## Calculated gap between filled and empty levels and defect formation energy for point defects in crystals that contain tellurium

Below are the gap between filled and empty levels and defect formation energy of 14 point defects in crystals that contain tellurium. Each value comes from an r2SCAN calculation carried out in VASP.

```
crystal	crystal structure	defect	gap between filled and empty levels (eV)	defect formation energy (eV)
Cd5Te2SeS2	R3m	Se-on-S antisite (site 1 of 2), cell of 30 atoms	0.47	-0.02
BiSbTe2Se	–	Te-on-Se antisite (next to 3 Sb), sheet, cell of 20 atoms	0.92	0.13
Zn4Te3Se	Amm2	Te-on-Se antisite, cell of 32 atoms	1.41	0.39
Ga2In2Te5S	Cm	Te vacancy (next to 2 In), cell of 29 atoms	0.23	0.91
ZnHg2TeS2	Imm2	Zn interstitial, cell of 31 atoms	0.31	1.08
Bi4Sb2Te9	–	Bi-on-Te antisite (next to 3 Bi), sheet, cell of 30 atoms	0.00	1.20
Pb7TeSeS5	R3m	Cu interstitial, cell of 43 atoms	0.00	1.26
ZnCd2Hg3Te3S3	Cm	Te-on-Hg antisite (site 1 of 2), cell of 36 atoms	0.15	1.79
Ge6TeSe5	Cm	Se vacancy (site 3 of 3), cell of 35 atoms	0.14	2.38
Pb2TeSe	C2/m	Se vacancy (site 1 of 2), cell of 35 atoms	0.19	2.64
Cd5Te4S	R3m	Cd vacancy (site 4 of 5), cell of 29 atoms	0.00	2.78
Ga2Ag2Te3S	C2	Ga vacancy, cell of 31 atoms	0.00	2.94
YSiTe3	–	Si vacancy, sheet, cell of 39 atoms	0.00	3.43
MgHgTe2	R3m	Mg vacancy, cell of 27 atoms	0.00	3.87
```

The highest defect formation energy belongs to the Mg vacancy in MgHgTe2 (3.87 eV) and the lowest to the Se-on-S antisite in Cd5Te2SeS2 (-0.02 eV). The gap between filled and empty levels and the defect formation energy largely run against each other: a larger gap between filled and empty levels usually comes with a lower defect formation energy.

One exception is the Se vacancy in Pb2TeSe, which has a larger gap between filled and empty levels than the Bi-on-Te antisite in Bi4Sb2Te9 (0.19 eV against 0.00 eV) but a higher defect formation energy (2.64 eV against 1.20 eV). The 6 crystals that contain selenium have a mean defect formation energy of 1.13 eV, against 2.25 eV for the others. All defects considered here are neutral, with energies given for atoms exchanged with the pure elements.